This table holds calculated ionisation energy, band gap and electron affinity for 13 single layers, obtained with PBE in GPAW. Before these calculations, the crystal structures were relaxed with rev-vdW-DF2.

```
crystal    ionisation energy (eV)  band gap (eV)  electron affinity (eV)
WSe2                          5.0          1.642                   3.340
CdPTe3                        5.0          0.734                   4.230
TiGeO3                        5.6          1.768                   3.826
ZrSe2                         5.5          0.328                   5.149
Sb4Te3Se3                     4.9          0.652                   4.294
SnSb2Te4                      4.9          0.654                   4.242
SnSe                          4.3          0.937                   3.344
VTe2                          5.0          0.242                   4.774
Ge2NCl                        5.3          0.988                   4.301
ZrSn2Se6                      5.7          0.204                   5.503
MoS2                          5.9          1.728                   4.209
GeBi2Te4                      5.0          1.080                   3.894
GeS                           4.9          1.641                   3.303
```

The electron affinity ranged from 3.303 eV for GeS to 5.503 eV for ZrSn2Se6. Where the electron affinity was larger, the band gap was usually smaller. A counterexample was TiGeO3 compared with GeS. Its electron affinity of 3.826 eV exceeded the 3.303 eV of GeS, but its band gap of 1.768 eV was larger than the 1.641 eV of GeS. The tendency also failed for MoS2 and SnSe. Here MoS2 was the crystal with the larger electron affinity, 4.209 eV compared with 3.344 eV, and still its band gap was larger than that of SnSe: 1.728 eV against 0.937 eV. CdPTe3 (4.230 eV) and MoS2 (4.209 eV) were close in electron affinity but far apart in band gap, at 0.734 eV and 1.728 eV.